Calculated Fermi velocity and density of states near the Fermi level of crystals that contain nitrogen

Calculated values of Fermi velocity and density of states near the Fermi level are given below for 11 crystals that contain nitrogen. All were obtained with LDA using VASP.

```
crystal  structure  mean Fermi velocity (×10⁵ m/s)  DOS within 0.2 eV of the Fermi level (states/eV per atom)
HfCuN2        P3m1                           2.647                                                       0.86
CrN      rock salt                           3.399                                                       0.87
TaNbCN        P3m1                           3.796                                                       0.50
RuWN2         P3m1                           3.823                                                       0.55
W2N           R-3m                           4.122                                                       0.55
TiMoCN         R3m                           5.372                                                       0.39
TiN      rock salt                           7.369                                                       0.40
HfTiN2      P4/mmm                           7.778                                                       0.38
WN       NiAs type                           8.360                                                       0.38
TaNbCN      P4/mmm                           8.460                                                       0.39
Pb2HN         R-3m                           8.549                                                       0.24
```

The Fermi velocity ranges from 2.647 ×10⁵ m/s for HfCuN2 to 8.549 ×10⁵ m/s for Pb2HN. Crystals with a higher density of states near the Fermi level tend to have a lower Fermi velocity. An exception is formed by TaNbCN (P4/mmm) and HfTiN2: the density of states near the Fermi level of TaNbCN (P4/mmm) (0.39 states/eV per atom) is higher than that of HfTiN2 (0.38 states/eV per atom), yet its Fermi velocity (8.460 ×10⁵ m/s) is higher than that of HfTiN2 (7.778 ×10⁵ m/s).

It cannot be concluded from calculations of this kind that all of these crystals can be made. Some exist only on paper.